Below are net spin moment per atom, density of states near the Fermi level and volume per atom of 11 crystals that contain chromium, calculated with PBEsol using VASP.

```
crystal	structure	net moment per atom (μB)	DOS within 0.2 eV of the Fermi level (states/eV per atom)	volume per atom (Å³)
Nb4CrN5	P-6m2	0.024	0.3	10.15
Ti3CrCN3	Pm	0.095	0.6	9.25
CrAlRu2	Heusler	0.261	0.8	12.86
TiCr4C5	R-3m	0.422	0.8	8.58
CrMoC2	P4/mmm	0.425	0.6	9.44
TiCrO3	R-3	0.437	0.4	9.79
CrFeSb2	P-3m1	0.635	0.8	17.75
Cr2CuS4	P2/m	0.721	0.5	15.65
Cr3Fe3Sn2	P-6m2	0.854	0.8	13.55
CsCr2P2	I4/mmm	0.889	0.6	22.29
Cr3FeAs4	P2/m	1.000	0.7	14.90
```

The volume per atom and the net spin moment per atom tend to move together: larger volume per atom, larger net spin moment per atom. Nb4CrN5 breaks the pattern relative to TiCr4C5, with a larger volume per atom (10.15 Å³ vs 8.58 Å³) but a smaller net spin moment per atom (0.024 μB vs 0.422 μB). CsCr2P2 tops the table in volume per atom with 22.29 Å³, while TiCr4C5 sits at the bottom with 8.58 Å³. Averaged over the 3 crystals that contain carbon, the volume per atom is 9.09 Å³, against 14.62 Å³ for the rest.